**Table of maximum atomic spin moment and band gap on the k-point mesh for crystals of space group R-3c that contain oxygen**

This table gives maximum atomic spin moment and band gap on the k-point mesh for 15 crystals of space group R-3c that contain oxygen. They were computed in VASP at the r2SCAN level. Before these calculations, all structures had been relaxed with PBE+U. Gaps under 0.1 eV are given as zero.

| crystal | max. spin moment of an atom (μB) | gap on the k-point mesh (eV) |
|---|---|---|
| BaMn3O4 | 4.33 | 0.52 |
| Sr3FeCoO6 | 4.03 | 1.43 |
| Sr3ScCrO6 | 2.81 | 2.96 |
| CrCd3RhO6 | 2.85 | 0.18 |
| Ba3LuCrO6 | 2.84 | 2.95 |
| Sr3Cr2O6 | 2.80 | 1.93 |
| Ba3ZnCrO6 | 2.08 | 0.00 |
| Sr3MnFeO6 | 3.72 | 0.29 |
| Zn2FeO3F | 3.96 | 1.31 |
| MnCO3 | 4.59 | 3.62 |
| Ca3VPtO6 | 2.52 | 0.88 |
| Ca3InCoO6 | 0.00 | 2.25 |
| BaFeC2O6 | 3.67 | 0.75 |
| Ca3CrInO6 | 2.83 | 2.25 |
| NiRhPb3O6 | 1.55 | 0.00 |

Of all entries, MnCO3 has the largest maximum atomic spin moment (4.59 μB) and Ca3InCoO6 the smallest (0.00 μB). No clear connection between the maximum atomic spin moment and the band gap on the k-point mesh appears in these data. The mean maximum atomic spin moment is 4.21 μB for the 3 crystals that contain manganese and 2.66 μB for the others. At nearly equal maximum atomic spin moment, 2.85 μB for CrCd3RhO6 and 2.83 μB for Ca3CrInO6, the two crystals differ clearly in band gap on the k-point mesh, with 0.18 eV and 2.25 eV.

Not all crystals listed here are known to be makeable, and calculations of this kind cannot show it. Some exist only on paper.